# Maximum shift of a host atom, outward shift of the neighbours and defect formation energy for a set of point defects in crystals that contain tantalum

This section reports maximum shift of a host atom, outward shift of the neighbours and defect formation energy of 16 point defects in crystals that contain tantalum, computed with PET-OMAD-S in UPET 0.3.1.

| crystal | crystal structure | defect | max. shift of a host atom (Å) | mean outward shift of neighbours (Å) | defect formation energy (eV) |
|---|---|---|---|---|---|
| TaNbAl6 | Cmmm | Nb-on-Ta antisite, −0.75% biaxial strain in the (010) plane, cell of 32 atoms | 0.00 | 0.002 | -0.416 |
| TaV4Mo | F-43m | Mo-on-Ta antisite, cell of 24 atoms | 0.02 | -0.011 | 0.393 |
| Ta2Nb3N5 | P-6m2 | N vacancy (site 3 of 3), cell of 39 atoms | 0.02 | 0.006 | 3.720 |
| TaNbN2 | Amm2 | N vacancy, +3% biaxial strain in the (11-20) plane, cell of 31 atoms | 0.03 | -0.007 | 2.566 |
| TaNbS2F4 | P4/mmm | Nb-on-Ta antisite, cell of 32 atoms | 0.03 | 0.030 | -0.074 |
| HfTa3C4 | R-3m | Hf-on-Ta antisite (site 1 of 2), cell of 32 atoms | 0.03 | 0.032 | -0.782 |
| Ta2C | CdI2 type | C vacancy, cell of 26 atoms | 0.05 | 0.044 | 0.596 |
| Ta2NbC3 | P-3m1 | C vacancy (next to 6 Ta), cell of 23 atoms | 0.05 | 0.049 | 0.501 |
| TaNb3N4 | Imm2 | Nb vacancy (site 2 of 2), cell of 31 atoms | 0.07 | 0.037 | 1.487 |
| TaC | rock salt | C vacancy, cell of 31 atoms | 0.07 | 0.075 | -0.859 |
| TaNb2C3 | I4/mmm | C vacancy (next to 2 Nb and 4 Ta), cell of 29 atoms | 0.09 | 0.078 | 0.290 |
| Ta2VN3 | P3 | V vacancy (6-fold site), cell of 35 atoms | 0.10 | 0.092 | 3.423 |
| TiTaNb2C4 | P4mm | C vacancy (next to 5 Nb and 1 Ti), cell of 31 atoms | 0.12 | 0.083 | 0.307 |
| TaSiC2 | P3m1 | C vacancy (site 4 of 6), cell of 35 atoms | 0.12 | 0.109 | 2.521 |
| Ta5NbN6 | Cm | Ta vacancy (site 2 of 4), cell of 23 atoms | 0.14 | 0.106 | 4.176 |
| Ta3SnS6 | P6_3/mcm | Sn-on-S antisite, cell of 40 atoms | 0.34 | 0.059 | 3.008 |

A larger outward shift of the neighbours mostly goes with a larger maximum shift of a host atom in this set. The V vacancy in Ta2VN3 and the Sn-on-S antisite in Ta3SnS6 do not follow this tendency. The V vacancy in Ta2VN3 has the larger outward shift of the neighbours (0.092 Å against 0.059 Å), but its maximum shift of a host atom (0.10 Å) is smaller than that of the Sn-on-S antisite in Ta3SnS6 (0.34 Å). The maximum shift of a host atom ranges from 0.00 Å for the Nb-on-Ta antisite in TaNbAl6 to 0.34 Å for the Sn-on-S antisite in Ta3SnS6.

The defects carry no charge, and the atoms added or removed are exchanged with the pure elements.